### Computed band gap, electron affinity and surface energy for films that contain tellurium

The values in this table come from PBE calculations in VASP and cover the band gap, electron affinity and surface energy of 8 films that contain tellurium.

| crystal | crystal structure | film | band gap (eV) | electron affinity (eV) | surface energy (J/m²) |
|---|---|---|---|---|---|
| MgTe(10-10) | NiAs type | 7.3 Å | 1.52 | 4.119 | 0.364 |
| CdTe(11-20) | wurtzite | 14.0 Å | 1.29 | 4.064 | 0.173 |
| Mg5Te3Se2(100) | C2/m | 18.3 Å | 1.12 | 3.979 | 0.310 |
| Bi2TeO2(101) | I4/mmm | 7.7 Å | 0.93 | 3.236 | 0.360 |
| PbTe(110) | rock salt | 13.9 Å | 0.85 | 3.929 | 0.242 |
| MnCdTe2(100) | Pmn2_1 | 9.2 Å | 0.68 | 4.167 | 0.225 |
| Te5Se(100) | C2 | 11.7 Å | 0.55 | 4.573 | 0.362 |
| PdTe2(001) | Pa-3 | 6.7 Å | 0.18 | 4.695 | 0.192 |

Of all entries, MgTe(10-10) reaches the highest surface energy (0.364 J/m²), while CdTe(11-20) shows the lowest (0.173 J/m²). In this table, the surface energy and the band gap show no clear relation. The surface energy hardly separates MgTe(10-10) (0.364 J/m²) from Bi2TeO2(101) (0.360 J/m²), while the band gap does: 1.52 eV against 0.93 eV.